# Calculated density and mean nearest-neighbour distance for crystals that contain indium

We calculate the density and mean nearest-neighbour distance of 16 crystals that contain indium with CHGNet 0.3.0 in the chgnet package and collect the values in the table below. The mean atomic mass is not a result of the calculations but follows from the formula.

```json
[
  {"crystal": "NbInO4", "structure": "Cmmm", "mean atomic mass (u)": 45, "density (g/cm³)": 5.852, "mean nearest-neighbour distance (Å)": 2.03},
  {"crystal": "Ti4AlInO2", "structure": "P-6m2", "mean atomic mass (u)": 46, "density (g/cm³)": 5.362, "mean nearest-neighbour distance (Å)": 2.29},
  {"crystal": "AlGaIn2N4", "structure": "P3m1", "mean atomic mass (u)": 48, "density (g/cm³)": 5.870, "mean nearest-neighbour distance (Å)": 1.99},
  {"crystal": "Ga3In2N5", "structure": "R-3m", "mean atomic mass (u)": 51, "density (g/cm³)": 7.671, "mean nearest-neighbour distance (Å)": 2.21},
  {"crystal": "Al3InAs2P2", "structure": "Amm2", "mean atomic mass (u)": 51, "density (g/cm³)": 3.626, "mean nearest-neighbour distance (Å)": 2.43},
  {"crystal": "AlIn3P4", "structure": "P-43m", "mean atomic mass (u)": 62, "density (g/cm³)": 4.198, "mean nearest-neighbour distance (Å)": 2.46},
  {"crystal": "Al3InAs4", "structure": "P-43m", "mean atomic mass (u)": 62, "density (g/cm³)": 4.140, "mean nearest-neighbour distance (Å)": 2.51},
  {"crystal": "InAgO2", "structure": "R-3m", "mean atomic mass (u)": 64, "density (g/cm³)": 6.828, "mean nearest-neighbour distance (Å)": 2.13},
  {"crystal": "In4CN2O", "structure": "I-42m", "mean atomic mass (u)": 64, "density (g/cm³)": 6.353, "mean nearest-neighbour distance (Å)": 2.21},
  {"crystal": "Ga3InAs4", "structure": "P-43m", "mean atomic mass (u)": 78, "density (g/cm³)": 5.100, "mean nearest-neighbour distance (Å)": 2.53},
  {"crystal": "GaIn3As4", "structure": "P-43m", "mean atomic mass (u)": 89, "density (g/cm³)": 5.283, "mean nearest-neighbour distance (Å)": 2.57},
  {"crystal": "Y2GaIn2As", "structure": "Amm2", "mean atomic mass (u)": 92, "density (g/cm³)": 6.352, "mean nearest-neighbour distance (Å)": 2.89},
  {"crystal": "InAs", "structure": "Pa-3", "mean atomic mass (u)": 95, "density (g/cm³)": 5.825, "mean nearest-neighbour distance (Å)": 2.65},
  {"crystal": "ScIn3", "structure": "Cu3Au type", "mean atomic mass (u)": 97, "density (g/cm³)": 6.761, "mean nearest-neighbour distance (Å)": 3.23},
  {"crystal": "La3In4Ge", "structure": "I4/mcm", "mean atomic mass (u)": 119, "density (g/cm³)": 6.853, "mean nearest-neighbour distance (Å)": 3.04},
  {"crystal": "HfIn", "structure": "CsCl type", "mean atomic mass (u)": 147, "density (g/cm³)": 11.257, "mean nearest-neighbour distance (Å)": 3.04}
]
```

A higher mean atomic mass tends to go with a larger mean nearest-neighbour distance. InAgO2 breaks the pattern relative to Al3InAs2P2. Its mean atomic mass is higher (64 u against 51 u), and still its mean nearest-neighbour distance is smaller (2.13 Å against 2.43 Å). AlGaIn2N4 shows the smallest mean nearest-neighbour distance, 1.99 Å, and ScIn3 the largest, 3.23 Å.